Here the calculated density and volume per atom are shown for 15 crystals that contain rhenium. The values come from r2SCAN+D3(BJ) calculations carried out in VASP. The mean atomic mass is taken from the formula of each crystal and does not come from the calculations.

```
crystal,density (g/cm³),mean atomic mass (u),volume per atom (Å³)
ReMoSe4 (P2_1/m),7.97,100,20.768
Re4Te3SeS4 (Pm),8.86,111,20.851
ReW3Se4S4 (P3m1),8.55,98,19.132
ReWS4 (P-6m2),7.67,83,17.971
ReMoSeS3 (Pm),6.91,76,18.313
NbVReWS8 (Pmm2),6.00,64,17.782
ReWTe2S2 (P-6m2),8.83,115,21.611
Re2W2TeSe7 (Pm),9.39,118,20.928
V2ReWS8 (Pmm2),5.84,61,17.263
Re2Mo2SeS7 (P3m1),6.66,72,18.019
ReMoTe4 (P2_1/m),8.58,132,25.571
Ta2ReMoS8 (Cm),6.78,75,18.392
ReW3S8 (P-6m2),7.67,83,17.934
Re2W2SeS7 (Pm),7.97,87,18.110
TiReS4 (P-3m1),5.42,60,18.517
```

In this table, a higher mean atomic mass mostly goes along with a higher density. Re4Te3SeS4 and ReMoTe4 are one counterexample. The mean atomic mass of ReMoTe4 (132 u) is higher than that of Re4Te3SeS4 (111 u), but the density of ReMoTe4 (8.58 g/cm³) is lower than that of Re4Te3SeS4 (8.86 g/cm³). That ReMoTe4 is less dense than Re4Te3SeS4 while having heavier atoms follows from the space they occupy. The volume per atom is 25.571 Å³ for ReMoTe4 and 20.851 Å³ for Re4Te3SeS4, and because density is mean atomic mass over volume per atom, the larger volume makes ReMoTe4 the less dense one.